For 6 crystals that contain chlorine we calculated the band gaps with vdW-DF-cx in SIESTA, and the results are in the table below. Before these calculations, all structures were relaxed with rVV10. The mean atomic mass is not a calculated result. It follows directly from the formula.

```
crystal            band gap (eV)  mean atomic mass (u)
AuBiNCl (R3m)              0.000                   114
AuBiPCl (R3m)              0.000                   118
MgCl2 (R-3m)               5.596                    32
Au2Bi2PNCl2 (R3m)          0.000                   116
CdCl2 (R-3m)               3.336                    61
ZnCl2 (R-3m)               4.270                    45
```

There is a rough trend that the mean atomic mass is lower where the band gap is larger. If we split the table, the 3 crystals that contain gold average 0.000 eV in band gap, and the remaining ones 4.401 eV.